### Data brief: mean nearest-neighbour distance and band gap of crystals with the cubic perovskite structure

Calculated values of mean nearest-neighbour distance and band gap are given for 19 crystals with the cubic perovskite structure. The calculations used PBE in ABINIT 10.8.3.

<table>
<tr><th>crystal</th><th>mean nearest-neighbour distance (Å)</th><th>band gap (eV)</th></tr>
<tr><td>CsCaCl3</td><td>2.964</td><td>5.3</td></tr>
<tr><td>SrHfO3</td><td>2.242</td><td>3.8</td></tr>
<tr><td>SrZrO3</td><td>2.261</td><td>3.3</td></tr>
<tr><td>HfPbO3</td><td>2.250</td><td>2.4</td></tr>
<tr><td>LiTaO3</td><td>2.140</td><td>2.4</td></tr>
<tr><td>NaTaO3</td><td>2.150</td><td>2.4</td></tr>
<tr><td>CaTiO3</td><td>2.103</td><td>1.9</td></tr>
<tr><td>SrTiO3</td><td>2.130</td><td>1.9</td></tr>
<tr><td>TaAgO3</td><td>2.159</td><td>1.8</td></tr>
<tr><td>KNbO3</td><td>2.179</td><td>1.5</td></tr>
<tr><td>AlBiO3</td><td>2.053</td><td>1.5</td></tr>
<tr><td>TiSnO3</td><td>2.136</td><td>1.1</td></tr>
<tr><td>RbSnCl3</td><td>3.031</td><td>1.0</td></tr>
<tr><td>RbGeI3</td><td>3.243</td><td>0.6</td></tr>
<tr><td>KTaSe3</td><td>2.771</td><td>0.0</td></tr>
<tr><td>CsHgBr3</td><td>3.073</td><td>0.0</td></tr>
<tr><td>BiFeO3</td><td>2.095</td><td>0.0</td></tr>
<tr><td>KTaS3</td><td>2.635</td><td>0.0</td></tr>
<tr><td>MgTaO3</td><td>2.161</td><td>0.0</td></tr>
</table>

No clear link between the band gap and the mean nearest-neighbour distance appears in these data. RbGeI3 has the largest mean nearest-neighbour distance (3.243 Å), while AlBiO3 has the smallest mean nearest-neighbour distance (2.053 Å). Down one group of the periodic table, the mean nearest-neighbour distance follows no single direction: SrTiO3 2.130 Å, SrZrO3 2.261 Å, SrHfO3 2.242 Å.